Below are 15 crystals that contain copper with their minimum direct gap and mean nearest-neighbour distance. The values come from calculations with r2SCAN+SOC, run in the unnamed plane-wave code. The mean atomic mass comes from the formula, not from the calculations.

```
crystal      structure  minimum direct gap (eV)  mean atomic mass (u)  mean nearest-neighbour distance (Å)
CsCu2I3           Cmcm                     2.29                   107                                2.848
YCuTe2           I-42d                     1.42                   102                                2.710
ScCuSe2          I-42d                     1.45                    67                                2.474
HfZnCu2Se4       I-42m                     1.17                    86                                2.442
In2CuAgS4          I-4                     0.43                    66                                2.387
Cu2ZnSnS4        P-42m                     0.26                    55                                2.320
Cu2ZnSnS4        I-42m                     0.32                    55                                2.320
Cu2ZnSnS4        P-42c                     0.45                    55                                2.320
TlCu2BSe4          I-4                     0.20                    82                                2.250
ZnCu2SiSeS3         Cm                     1.44                    49                                2.228
AlCu2BSe4          I-4                     1.80                    60                                2.208
InCuO2            R-3m                     1.14                    53                                1.917
CuScO2            R-3m                     2.45                    35                                1.895
GaCuO2            R-3m                     2.14                    41                                1.884
VCu3O4           I-42m                     0.54                    38                                1.859
```

The mean atomic mass and the mean nearest-neighbour distance tend to rise together. A higher mean atomic mass mostly goes with a larger mean nearest-neighbour distance. TlCu2BSe4 is an exception. Its mean atomic mass is higher than that of In2CuAgS4 (82 u against 66 u). But its mean nearest-neighbour distance is smaller: 2.250 Å against 2.387 Å. The mean nearest-neighbour distance is largest for CsCu2I3 (2.848 Å) and smallest for VCu3O4 (1.859 Å).